## Table of mean nearest-neighbour distance and density for crystals of space group C2 that contain tellurium

Calculated values of mean nearest-neighbour distance and density for 10 crystals of space group C2 that contain tellurium follow. Method: PET-MAD-S 1.6, program: UPET.

```
crystal,mean nearest-neighbour distance (Å),density (g/cm³)
Al2Cu2TeS3,2.32,4.1
AlInCdTe2S2,2.45,4.6
In2Cu2TeSe2S,2.42,5.6
Ga2Cu2Te3S,2.41,5.7
In2Ag2Te3S,2.63,5.7
In2Cu2Te3S,2.47,5.8
In2Ag2Te3Se,2.70,5.8
Mg4CdHg5Te10,2.81,5.9
Ag6TeSI2,2.67,6.8
CdHg2Te3,2.71,7.5
```

A larger mean nearest-neighbour distance tends to go with a higher density in this set. AlInCdTe2S2 and Ga2Cu2Te3S go against this: AlInCdTe2S2 has the larger mean nearest-neighbour distance (2.45 Å against 2.41 Å), yet its density is lower, 4.6 g/cm³ against 5.7 g/cm³. The mean nearest-neighbour distance ranges from 2.32 Å for Al2Cu2TeS3 to 2.81 Å for Mg4CdHg5Te10.